### Comparing maximum atomic spin moment, mean nearest-neighbour distance and effective electron mass in crystals of space group R-3

The table below lists the maximum atomic spin moment, mean nearest-neighbour distance and effective electron mass of 8 crystals of space group R-3. All values were calculated with r2SCAN in VASP 6.6.1.

| crystal | max. spin moment of an atom (μB) | mean nearest-neighbour distance (Å) | electron mass (mₑ) |
|---|---|---|---|
| CaMnC2O6 | 4.57 | 1.4882 | 1.54 |
| Ca2LaRuO6 | 2.11 | 2.0838 | 1.00 |
| TiMnO3 | 4.43 | 1.9267 | 2.21 |
| BaLa2FeO6 | 1.91 | 2.0824 | 2.13 |
| CdCoC2O6 | 2.71 | 1.4732 | 2.66 |
| LiLa2FeO6 | 2.54 | 1.9856 | 1.49 |
| NaY2FeO6 | 2.60 | 1.9616 | 1.91 |
| MnGeO3 | 4.51 | 1.9194 | 0.33 |

As a rule, crystals with a larger mean nearest-neighbour distance have a smaller maximum atomic spin moment, though the rule does not hold in every case. MnGeO3 does not follow this pattern. Its mean nearest-neighbour distance of 1.9194 Å is larger than the 1.4732 Å of CdCoC2O6, yet its maximum atomic spin moment, 4.51 μB, is larger than that of CdCoC2O6 (2.71 μB). Taking the mean maximum atomic spin moment over the 3 crystals that contain manganese gives 4.50 μB. For the remaining crystals, the mean is 2.37 μB. For CaMnC2O6 the mean nearest-neighbour distance is 1.4882 Å, and for CdCoC2O6 it is 1.4732 Å, which is very close. The maximum atomic spin moment of the two is not close at all: 4.57 μB compared with 2.71 μB.